The 9 crystals that contain tin in the table come with their band gaps. These are LDA (VWN) results from FLEUR. We did not relax the structures again here. They had already been relaxed with rev-vdW-DF2. Note on the mass column: these values come from the formulas, not from the calculations.

```
crystal	mean atomic mass (u)	band gap (eV)
CuSn3O4 (P4mm)	60.46	0.000
Ba3SnI8 (P3m1)	128.83	1.532
MoSn2Se3S3 (P3m1)	74.05	0.000
MoSn3Se6S2 (P3m1)	82.50	0.000
Sn2SeS (Pmc2_1)	87.11	0.558
Sr3SnI8 (P3m1)	116.40	1.839
Ca3SnI8 (P3m1)	104.51	1.984
Si3GeSnC3 (P3m1)	38.95	0.000
TiSnS4 (P-3m1)	49.14	0.254
```

In this table, mean atomic mass and band gap tend to rise together. MoSn3Se6S2 and TiSnS4 go against this tendency. MoSn3Se6S2 has the higher mean atomic mass (82.50 u against 49.14 u), but its band gap is smaller (0.000 eV against 0.254 eV).

The tendency also fails for Ba3SnI8 and Ca3SnI8. Ba3SnI8 has a higher mean atomic mass than Ca3SnI8 (128.83 u vs. 104.51 u). Its band gap, however, is smaller than that of Ca3SnI8 (1.532 eV vs. 1.984 eV). Among the entries, 3 contain iodine. Their band gap averages 1.785 eV, while the other crystals average 0.135 eV.